We calculated the band gap and formation energy of 10 crystals of four elements with PBEsol, running the calculations in ABINIT. The table gathers the results. The mean atomic mass was not calculated in the usual sense. You can get it from the formula alone.

```json
[
  {"crystal": "FeRuBi2O6", "structure": "R3", "band gap (eV)": 0.0, "mean atomic mass (u)": 67.1, "formation energy (eV/atom)": -1.1114},
  {"crystal": "TaVWC3", "structure": "P3m1", "band gap (eV)": 0.0, "mean atomic mass (u)": 75.3, "formation energy (eV/atom)": -0.3465},
  {"crystal": "Al5RhWMo", "structure": "P4/mmm", "band gap (eV)": 0.0, "mean atomic mass (u)": 64.7, "formation energy (eV/atom)": -0.1639},
  {"crystal": "In2BAsP2", "structure": "Imm2", "band gap (eV)": 0.2, "mean atomic mass (u)": 62.9, "formation energy (eV/atom)": -0.0627},
  {"crystal": "YSc2In2N5", "structure": "Immm", "band gap (eV)": 1.2, "mean atomic mass (u)": 47.8, "formation energy (eV/atom)": -1.1090},
  {"crystal": "AlGaAsP", "structure": "Pmc2_1", "band gap (eV)": 1.3, "mean atomic mass (u)": 50.7, "formation energy (eV/atom)": -0.4220},
  {"crystal": "HfTi2Pb3O9", "structure": "P4mm", "band gap (eV)": 1.6, "mean atomic mass (u)": 69.3, "formation energy (eV/atom)": -2.4497},
  {"crystal": "Li2VSbO6", "structure": "R-3", "band gap (eV)": 1.7, "mean atomic mass (u)": 28.3, "formation energy (eV/atom)": -1.9639},
  {"crystal": "Li2MoGeO6", "structure": "R-3", "band gap (eV)": 2.4, "mean atomic mass (u)": 27.8, "formation energy (eV/atom)": -1.9733},
  {"crystal": "HfSnPb2O6", "structure": "R3m", "band gap (eV)": 2.9, "mean atomic mass (u)": 80.8, "formation energy (eV/atom)": -2.0288}
]
```

As a rough rule, crystals with a higher formation energy tend to have a smaller band gap. In2BAsP2 and FeRuBi2O6 run against this tendency. In2BAsP2 has the higher formation energy of the two (-0.0627 eV/atom and -1.1114 eV/atom), while its band gap is larger (0.2 eV and 0.0 eV). Averaged over the 5 crystals that contain oxygen, the band gap is 1.7 eV, compared with 0.5 eV for the remaining crystals.

Calculations with PBEsol usually underestimate band gaps compared with measurements.